Volume per atom and band gap across a set of crystals that contain phosphorus

This section collects the volume per atom and band gap of 13 crystals that contain phosphorus. Every value was obtained from HISS calculations carried out in the unnamed code.

\begin{tabular}{lrrr}
\hline
crystal & structure & volume per atom (Å³) & band gap (eV) \\
\hline
B2AsP & P-4m2 & 12.40 & 2.15 \\
Ag3P & ReO3 type & 27.75 & 2.10 \\
B4As3P & Cm & 12.89 & 2.02 \\
BP & wurtzite & 11.46 & 1.97 \\
Cu3P & ReO3 type & 21.23 & 1.60 \\
Al2In2P3N & Pmm2 & 19.59 & 1.18 \\
IrGeP & Pmn2\_1 & 15.49 & 0.73 \\
SiPbP2 & I-42d & 22.30 & 0.31 \\
GePbP2 & I-42d & 23.58 & 0.27 \\
Mo3As2P & P-62c & 14.99 & 0.00 \\
WP2 & Cmc2\_1 & 14.40 & 0.00 \\
Ga2PN & P4/mmm & 12.95 & 0.00 \\
MoP & P6\_3/mmc & 13.94 & 0.00 \\
\hline
\end{tabular}

The band gap and the volume per atom do not appear to be related in any consistent way for these crystals. The 3 crystals that contain boron have a mean band gap of 2.05 eV, while the mean for the remaining crystals is 0.62 eV.